### Calculated values of electron affinity and band gap for sheets that contain antimony

The table lists the electron affinity and band gap of 16 sheets that contain antimony, calculated with r2SCAN+D3(BJ) in GPAW.

```
crystal                          form  electron affinity (eV)  band gap (eV)
SbAsO4                   single layer                   2.660           4.32
SiSbTe3                  single layer                   3.792           1.33
SbBr3                        4 layers                   3.914           2.95
BiSbS2I2                     2 layers                   3.945           1.95
AgSbP2Se6                single layer                   3.973           1.62
Sb2S3                    single layer                   4.053           1.57
Sb2Te3                   single layer                   4.160           0.92
BiSb5Te9                 single layer                   4.191           0.94
Bi3SbTe6                 single layer                   4.271           1.14
Sb4Te5Se                     3 layers                   4.350           0.44
Bi2Sb2Te5Se                  2 layers                   4.479           0.63
Sb2TeSe2      turned 180°, Se over Se                   4.575           0.91
BiSb3Te3Se3                  2 layers                   4.595           0.54
Bi2Sb4Te3Se6             single layer                   4.617           0.99
In2Bi2Sb2Te9             single layer                   4.742           0.51
Sb2Se3                   single layer                   4.760           0.79
```

The largest electron affinity in the set belonged to Sb2Se3, at 4.760 eV, while SbAsO4 had the smallest electron affinity, at 2.660 eV. Crystals with a larger band gap generally had a smaller electron affinity, although the trend was not strict. For Bi2Sb4Te3Se6 and Sb4Te5Se, the relation was reversed: Bi2Sb4Te3Se6 had the larger band gap (0.99 eV, compared with 0.44 eV), yet its electron affinity (4.617 eV) was larger than that of Sb4Te5Se (4.350 eV).